The formation energy, mean nearest-neighbour distance and density shown here for 7 crystals that contain palladium come from PBE calculations run in VASP. Unlike the other columns, the mean atomic mass is simply worked out from each formula.

| crystal | structure | mean atomic mass (u) | formation energy (eV/atom) | mean nearest-neighbour distance (Å) | density (g/cm³) |
|---|---|---|---|---|---|
| Y2InPdGe4 | P4/mmm | 86.20 | -0.5113 | 2.99 | 7.0 |
| NiPd2PtGe2 | P-4m2 | 101.98 | -0.4585 | 2.47 | 11.2 |
| Sr2Pd4SbAs2P | P4mm | 90.35 | -0.7620 | 2.70 | 7.2 |
| Pd2Pt4Ge3 | Amm2 | 134.56 | -0.4372 | 2.53 | 14.2 |
| BaPd2As2 | C2/m | 100.00 | -0.7448 | 2.74 | 7.6 |
| Ti4PdSi | P-6m2 | 54.33 | -0.4742 | 2.55 | 5.7 |
| Au2PdPt12 | C2/m | 189.42 | 0.0064 | 2.80 | 19.8 |

Crystals with a higher mean atomic mass tend to have a higher formation energy as well. Not every pair fits. The mean atomic mass of Sr2Pd4SbAs2P is higher than that of Ti4PdSi (90.35 u against 54.33 u), and still the formation energy of Sr2Pd4SbAs2P is lower (-0.7620 eV/atom against -0.4742 eV/atom).